The table lists the density and volume per atom of 12 crystals that contain bromine, calculated with PBEsol in GPAW. The mean atomic mass in the table was obtained directly from the formula and not from the calculations.

```json
[
  {"crystal": "Sr2TiBr2N2 (I4/mmm)", "density (g/cm³)": 4.99, "volume per atom (Å³)": 19.6, "mean atomic mass (u)": 58.7},
  {"crystal": "Rb2InAgBr3Cl3 (Fmm2)", "density (g/cm³)": 4.15, "volume per atom (Å³)": 29.6, "mean atomic mass (u)": 74.0},
  {"crystal": "Ca2BrN (R-3m)", "density (g/cm³)": 3.63, "volume per atom (Å³)": 19.9, "mean atomic mass (u)": 43.5},
  {"crystal": "Cs2Ag2Br3Cl3 (Fmm2)", "density (g/cm³)": 4.77, "volume per atom (Å³)": 28.8, "mean atomic mass (u)": 82.8},
  {"crystal": "Cs4Au4I7Br5 (Cmm2)", "density (g/cm³)": 5.83, "volume per atom (Å³)": 37.1, "mean atomic mass (u)": 130.4},
  {"crystal": "Cs2GeSnBr6 (P4/m)", "density (g/cm³)": 4.40, "volume per atom (Å³)": 35.3, "mean atomic mass (u)": 93.7},
  {"crystal": "Rb2Au2IBr5 (P1)", "density (g/cm³)": 5.40, "volume per atom (Å³)": 33.5, "mean atomic mass (u)": 109.1},
  {"crystal": "CuAgBr2 (R3m)", "density (g/cm³)": 5.47, "volume per atom (Å³)": 25.1, "mean atomic mass (u)": 82.8},
  {"crystal": "Cs2BrCl (R-3m)", "density (g/cm³)": 3.63, "volume per atom (Å³)": 43.6, "mean atomic mass (u)": 95.3},
  {"crystal": "Cs2Sn2BrCl5 (Cmmm)", "density (g/cm³)": 3.68, "volume per atom (Å³)": 34.3, "mean atomic mass (u)": 76.0},
  {"crystal": "Na3Li3CdBr8 (C2/m)", "density (g/cm³)": 3.77, "volume per atom (Å³)": 24.7, "mean atomic mass (u)": 56.1},
  {"crystal": "Cs2LiSbBr6 (P4/mmm)", "density (g/cm³)": 4.22, "volume per atom (Å³)": 34.4, "mean atomic mass (u)": 87.4}
]
```

Crystals with a larger volume per atom mostly showed a higher mean atomic mass as well. The comparison of Rb2InAgBr3Cl3 with CuAgBr2 ran counter to this: a volume per atom of 29.6 Å³ against 25.1 Å³ came with a mean atomic mass of 74.0 u against 82.8 u, so the mean atomic mass of Rb2InAgBr3Cl3 was lower. The volume per atom ranged from 19.6 Å³ for Sr2TiBr2N2 to 43.6 Å³ for Cs2BrCl.